### Formation energy and effective hole mass for a set of crystals of four elements

Below are formation energy and effective hole mass for 10 crystals of four elements, as obtained from calculations with PBEsol in GPAW.

```
crystal	structure	formation energy (eV/atom)	hole mass (mₑ)
MgSiAsP	I2_12_12_1	-0.347	0.28
SrHf2SnO6	Pmm2	-2.942	0.71
LiBiTeSe	Pmn2_1	-0.536	0.57
Al3Ga2InAs6	Cm	-0.347	0.15
K3NaSe2O6	P-3	-1.496	2.02
BeCdSi2P4	I-4	-0.262	0.30
Zn2GePb2O8	C2/m	-1.166	3.67
Y2TaNbO8	P-1	-3.308	1.77
Ba2SiGeF12	C2/m	-3.320	3.46
MgZnSiO4	I2_12_12_1	-2.417	3.04
```

The data show a tendency for formation energy to decrease as effective hole mass increases: entries with a larger effective hole mass mostly have a lower formation energy. Zn2GePb2O8 and Y2TaNbO8 do not follow this tendency. Zn2GePb2O8 has the larger effective hole mass (3.67 mₑ against 1.77 mₑ), but its formation energy is higher (-1.166 eV/atom against -3.308 eV/atom). Some of these crystals exist only on paper, and calculations of this kind cannot show whether all of them can be made.